**Density and minimum direct gap across crystals that contain calcium**

Below are 7 crystals that contain calcium. For each one, the table gives density and minimum direct gap. The values come from optB88-vdW calculations in SIESTA 5.4.2.

| crystal | structure | density (g/cm³) | minimum direct gap (eV) |
|---|---|---|---|
| Ca4BiPO | I4mm | 4.1 | 1.271 |
| CaZnBiF | P4/nmm | 6.6 | 0.372 |
| SrCaF4 | R-3m | 3.8 | 7.055 |
| Ca3SnI8 | P3m1 | 4.3 | 2.358 |
| CaZnO2 | I4_1/amd | 4.8 | 2.941 |
| CaF2 | Pnma | 3.5 | 7.704 |
| CaTi2PbO6 | P4mm | 5.9 | 2.709 |

CaF2 has the largest minimum direct gap, at 7.704 eV. CaZnBiF has the smallest, at 0.372 eV. Sort the crystals by minimum direct gap. The density then mostly falls along the list. So a larger minimum direct gap tends to go with a lower density. The tendency does not hold for CaZnO2 and Ca4BiPO. The minimum direct gap is 2.941 eV for CaZnO2 and 1.271 eV for Ca4BiPO. The density is 4.8 g/cm³ for CaZnO2 and 4.1 g/cm³ for Ca4BiPO, so higher for CaZnO2. For the 3 crystals that contain fluorine, the mean minimum direct gap comes to 5.044 eV. For all other crystals, it comes to 2.320 eV.